The table below lists the band gap, maximum zone-centre phonon frequency without LO shift and mean nearest-neighbour distance of 11 crystals that contain antimony. All values were calculated with r2SCAN in VASP.

```
crystal        structure  band gap (eV)  max. phonon at Γ, no LO shift (cm⁻¹)  mean nearest-neighbour distance (Å)
Al2InSbP2           Imm2            0.6                                428.35                               2.4522
Ga4Sb3P            P-43m            0.2                                308.58                               2.5100
Th2SbN2           I4/mmm            0.0                                557.09                               2.6044
AlIn3SbAs3          P3m1            0.0                                314.46                               2.6296
Ca4Sb2O           I4/mmm            1.3                                351.60                               2.6881
Al2InSb3            Imm2            1.3                                310.99                               2.6975
AlGaIn2Sb4         P-4m2            0.4                                317.68                               2.7217
MnPt2Sb          Heusler            0.0                                171.65                               2.8072
AlSb           rock salt            0.0                                161.84                               2.8654
SrHfSb2Se2          P4mm            0.0                                180.29                               2.8716
MgHgSb      half-Heusler            0.0                                131.03                               2.9662
```

Crystals with a larger mean nearest-neighbour distance tend to have a lower maximum zone-centre phonon frequency without LO shift. The tendency does not hold for Ca4Sb2O compared with Ga4Sb3P. With 2.6881 Å its mean nearest-neighbour distance is larger than the 2.5100 Å of Ga4Sb3P, while its maximum zone-centre phonon frequency without LO shift of 351.60 cm⁻¹ is higher than 308.58 cm⁻¹. The highest maximum zone-centre phonon frequency without LO shift in this set belongs to Th2SbN2 (557.09 cm⁻¹) and the lowest to MgHgSb (131.03 cm⁻¹).